This page collects 10 crystals of space group Cmcm that contain bromine together with their volume per atom, density and minimum direct gap, which we calculated with PBEsol using VASP. Note on the columns: the mean atomic mass follows from the formula alone and does not depend on the calculations.

```
crystal,volume per atom (Å³),mean atomic mass (u),density (g/cm³),minimum direct gap (eV)
NaIBr2O2,25.761,56.9,3.67,2.05
NaBBr4,30.156,58.9,3.24,4.41
NaCu2Br3,25.118,65.0,4.29,1.36
NaBr,27.226,51.4,3.14,3.65
CsAg2Br3,32.986,98.1,4.94,2.09
InBr,30.262,97.4,5.34,0.95
TlCu2Br3,25.873,95.2,6.11,1.79
LiH2BrO,12.227,21.0,2.85,4.51
CsAu2Br3,32.005,127.8,6.63,1.43
Cu2AgBr3,24.947,79.1,5.27,0.84
```

The density and the minimum direct gap broadly move in opposite directions here, with a higher density typically paired with a smaller minimum direct gap. One exception to this is CsAu2Br3, which has a higher density than Cu2AgBr3 (6.63 g/cm³ against 5.27 g/cm³), yet its minimum direct gap of 1.43 eV is larger than the 0.84 eV of Cu2AgBr3. The largest minimum direct gap in the table belongs to LiH2BrO (4.51 eV), and the smallest to Cu2AgBr3 (0.84 eV).